This table gives the mean nearest-neighbour distance, density and formation energy for 8 crystals that contain barium. The values come from calculations with vdW-DF-C09, done in SIESTA. The mean atomic mass follows directly from the formula. No calculation is needed for it.

| crystal | mean atomic mass (u) | mean nearest-neighbour distance (Å) | density (g/cm³) | formation energy (eV/atom) |
|---|---|---|---|---|
| Ba2SnPbO6 (P4/mmm) | 70 | 2.273 | 7.526 | -2.189 |
| BaTl2 (P6_3/mmc) | 182 | 3.251 | 9.102 | -0.492 |
| BaNa2SiS4 (I-42m) | 42 | 2.432 | 2.926 | -1.545 |
| BaPd2Bi2 (P4/mmm) | 154 | 2.963 | 9.472 | -0.489 |
| BaPd2As2 (P4/mmm) | 100 | 2.743 | 7.804 | -0.784 |
| BaPd2Sb2 (P4/mmm) | 119 | 2.891 | 7.887 | -0.676 |
| Ba2HfPbO6 (P4/mmm) | 76 | 2.269 | 8.252 | -2.831 |
| BaPd2P2 (P4/mmm) | 82 | 2.643 | 6.884 | -0.868 |

As a tendency, the mean atomic mass is higher in crystals whose density is higher. This does not hold for every pair. Ba2HfPbO6 does not fit the pattern when set beside BaPd2As2. Its density is higher (8.252 g/cm³ against 7.804 g/cm³). Its mean atomic mass is lower (76 u against 100 u). The lower density of BaPd2As2 comes from the room its atoms take up. The volume per atom is 21.28 Å³, against 15.22 Å³ for Ba2HfPbO6. The heavier atoms of BaPd2As2 do not offset this.